**Selenium-doped crystals compared by change in volume per atom, distance to the site's neighbours and maximum gap near the Fermi level**

The table lists change in volume per atom, distance to the site's neighbours and maximum gap near the Fermi level for 8 selenium-doped crystals, all calculated at the PBE level with VASP 6.6.1.

| crystal | crystal structure | defect | change in volume (%) | mean distance to neighbours (Å) | max. gap near the Fermi level (eV) |
|---|---|---|---|---|---|
| MgTe | zinc blende | Se-doped, cell of 32 atoms | -1.534 | 2.64 | 2.26 |
| MgCdTe2 | P-4m2 | Se-doped, cell of 32 atoms | -1.373 | 2.68 | 1.34 |
| LiI | NiAs type | Se-doped, cell of 48 atoms | -1.128 | 2.71 | 4.09 |
| K3Au3Sb2 | R-3m | Se-doped, cell of 32 atoms | -1.015 | 2.70 | 0.90 |
| Al3GaP2N2 | Pm | Se-doped, cell of 32 atoms | 1.118 | 2.48 | 0.59 |
| Ga4SbP3 | P-43m | Se-doped, cell of 32 atoms | 1.883 | 2.61 | 0.23 |
| ScAlN2 | R-3m | Se-doped, cell of 28 atoms | 6.379 | 2.45 | 0.92 |
| KAuF4 | I4/mcm | Se-doped, cell of 24 atoms | 6.437 | 2.36 | 0.52 |

At 2.71 Å, the distance to the site's neighbours of Se-doped LiI is the largest in the set, while Se-doped KAuF4 sits at the bottom with 2.36 Å. The distance to the site's neighbours mostly runs against the change in volume per atom here, with some exceptions. Not every pair fits. Se-doped LiI has -1.128 % for the change in volume per atom and Se-doped MgTe has -1.534 %, but the distance to the site's neighbours of Se-doped LiI (2.71 Å) is larger than that of Se-doped MgTe (2.64 Å).